Status of the densities calculations for crystals that contain aluminium

The table below lists the densities I have calculated so far for 8 crystals that contain aluminium, using r2SCAN+D3(BJ) in GPAW. The column of mean atomic mass is derived from the formula of each crystal rather than calculated.

| crystal | structure | mean atomic mass (u) | density (g/cm³) |
|---|---|---|---|
| AlB3Sb4 | Pmm2 | 68 | 4.5 |
| AlIn3As4 | Pmm2 | 84 | 5.3 |
| Al3B5N8 | P-6m2 | 15 | 2.2 |
| Li2AlGaC2 | P-4m2 | 22 | 3.7 |
| Al2CuAgTe4 | I-4 | 92 | 5.4 |
| CaAl2 | cubic Laves | 31 | 2.5 |
| AlGa3P4 | P-43m | 45 | 3.7 |
| SrAl2C2 | P-3m1 | 33 | 3.9 |

On the whole, a higher density is mostly found in the crystals whose mean atomic mass is higher. The trend does not hold for CaAl2 and Li2AlGaC2. Although the mean atomic mass of CaAl2 is higher (31 u compared with 22 u), its density of 2.5 g/cm³ is lower than the 3.7 g/cm³ of Li2AlGaC2. I find CaAl2 to be the less dense crystal despite its heavier atoms. Each atom takes up more room (20.84 Å³ for CaAl2, 9.94 Å³ for Li2AlGaC2), and because density is the mean atomic mass divided by the volume per atom, the extra room outweighs the extra mass. I find the highest density for Al2CuAgTe4, at 5.4 g/cm³, and the lowest density for Al3B5N8, at 2.2 g/cm³.